Calculated lattice parameter a, electron–phonon coupling constant and electron mean free path at 300 K for crystals of space group Pm-3m that contain oxygen

For 9 crystals of space group Pm-3m that contain oxygen, the lattice parameter a, electron–phonon coupling constant and electron mean free path at 300 K were calculated with r2SCAN using the unnamed plane-wave code. The values are given below.

| crystal | a (Å) | electron–phonon coupling λ | electron mean free path at 300 K (nm) |
|---|---|---|---|
| Ti4O | 4.147 | 0.39 | 4.20 |
| Sc3AlO | 4.371 | 0.41 | 4.55 |
| Hf4O | 4.494 | 0.37 | 5.77 |
| Zr4O | 4.550 | 0.42 | 5.83 |
| Y3AlO | 4.720 | 0.44 | 4.99 |
| Y3ScO | 4.875 | 0.84 | 1.67 |
| La3SnO | 5.060 | 0.77 | 2.74 |
| La3ZrO | 5.092 | 0.69 | 2.87 |
| La3ScO | 5.127 | 0.48 | 4.63 |

The smallest lattice parameter a is obtained for Ti4O (4.147 Å) and the largest lattice parameter a for La3ScO (5.127 Å). Where a crystal has a larger electron–phonon coupling constant than another, its lattice parameter a is in most cases larger as well. Exceptions exist, such as Y3ScO compared with La3ScO. The electron–phonon coupling constant of Y3ScO (0.84) is larger than that of La3ScO (0.48), but its lattice parameter a (4.875 Å) is smaller than 5.127 Å. Replacing one element by heavier members of the same group does not shift the lattice parameter a in one direction all the way, as shown by Ti4O 4.147 Å, Zr4O 4.550 Å, Hf4O 4.494 Å. A mean lattice parameter a of 5.093 Å is obtained for the 3 crystals that contain lanthanum, compared with 4.526 Å for the others.